**Young's modulus, bulk modulus and effective hole mass across crystals of two elements**

GPAW 26.7.0 calculations with PBE gave the Young's modulus, bulk modulus and effective hole mass of the 9 crystals of two elements set out in the table.

```
crystal    structure  Young's modulus (GPa)  bulk modulus (GPa)  hole mass (mₑ)
BN       zinc blende                  856.0               374.4           0.524
SiC         wurtzite                  427.5               214.6           0.706
SiC             P3m1                  429.2               214.1           0.560
SiC           P6_3mc                  429.8               214.0           0.611
BAs      zinc blende                  286.1               132.5           0.232
SnC      zinc blende                  208.7               123.8           0.151
SiGe              Cm                  132.3                74.8           0.133
SiGe        wurtzite                  132.6                74.8           0.150
CuI      zinc blende                   38.4                38.5           0.427
```

Where the effective hole mass is larger, the bulk modulus is mostly higher as well, though not in every case. SiC (P6_3mc) goes against this: its effective hole mass is larger than that of BN (0.611 mₑ against 0.524 mₑ), yet its bulk modulus is lower (214.0 GPa against 374.4 GPa). Another pair that goes against the trend is CuI and SnC. The effective hole mass of CuI is larger (0.427 mₑ vs 0.151 mₑ), but its bulk modulus of 38.5 GPa is lower than the 123.8 GPa of SnC. Effective hole mass runs from 0.133 mₑ for SiGe (Cm) up to 0.706 mₑ for SiC (wurtzite). Averaged over the 4 crystals that contain carbon, the effective hole mass is 0.507 mₑ. For the remainder the average is 0.293 mₑ.